Point defects in crystals that contain potassium with their calculated change in volume per atom and distance to the site's neighbours

The table lists the change in volume per atom and distance to the site's neighbours of 10 point defects in crystals that contain potassium. All values were calculated with r2SCAN in VASP.

| crystal | crystal structure | defect | change in volume (%) | mean distance to neighbours (Å) |
|---|---|---|---|---|
| KRu2BiO6 | Imm2 | 16.7% N | 0.40 | 1.781 |
| KCrS2 | R-3m | Na-doped, cell of 28 atoms | −1.50 | 3.030 |
| RbKAu2 | Heusler | 25% Ba | −0.91 | 3.315 |
| KNbO3 | R3m | Zr-doped, cell of 35 atoms | 1.19 | 2.052 |
| KAu4Sn2 | I4/mcm | Rb-doped, cell of 28 atoms | 0.83 | 3.553 |
| KSnAs | P6_3mc | Ga-doped, cell of 24 atoms | −1.21 | 2.533 |
| Rb2KAu3Sb2 | R-3m | Ba-doped, cell of 32 atoms | −1.28 | 4.064 |
| KNi2Sb2P2 | Immm | 12.5% Al | 2.05 | 2.367 |
| K2Te | antifluorite | I-doped, cell of 24 atoms | 2.24 | 3.714 |
| CsKScAgCl6 | F-43m | Mg-doped, cell of 40 atoms | −1.44 | 2.542 |

Among these crystals, Ba-doped Rb2KAu3Sb2 has the largest distance to the site's neighbours (4.064 Å) and KRu2BiO6 with 16.7% N the smallest distance to the site's neighbours (1.781 Å). Between the distance to the site's neighbours and the change in volume per atom, this table shows no clear connection. The mean distance to the site's neighbours is 3.644 Å for the 3 crystals that contain gold and 2.574 Å for all others.